Crystals of space group R-3m that contain rhodium, elastic constant C44 and mean nearest-neighbour distance

The table holds 12 crystals of space group R-3m that contain rhodium with their elastic constant C44 and mean nearest-neighbour distance, all calculated with PET-OMat-S using UPET.

| crystal | C44 (GPa) | mean nearest-neighbour distance (Å) |
|---|---|---|
| TiAl2Rh | 42.3 | 2.640 |
| Li2ScTaRh4 | 47.1 | 2.618 |
| Li2ScTiRh4 | 51.4 | 2.585 |
| Cu3Rh | 55.0 | 2.566 |
| Al4NiRhRu2 | 104.3 | 2.547 |
| Ni4Rh | 91.8 | 2.494 |
| Al2Cu5Rh | 32.3 | 2.490 |
| Rh4PbAs | 53.0 | 2.486 |
| Rh4SnAs | 62.1 | 2.484 |
| Fe4Rh | 59.5 | 2.470 |
| Rh4SiAs | 100.1 | 2.441 |
| CuRhO2 | 12.0 | 1.901 |

I find no clear relation between the mean nearest-neighbour distance and the elastic constant C44 in this table. The elastic constant C44 of Al4NiRhRu2, 104.3 GPa, is the highest elastic constant C44 here, while that of CuRhO2, 12.0 GPa, is the lowest elastic constant C44.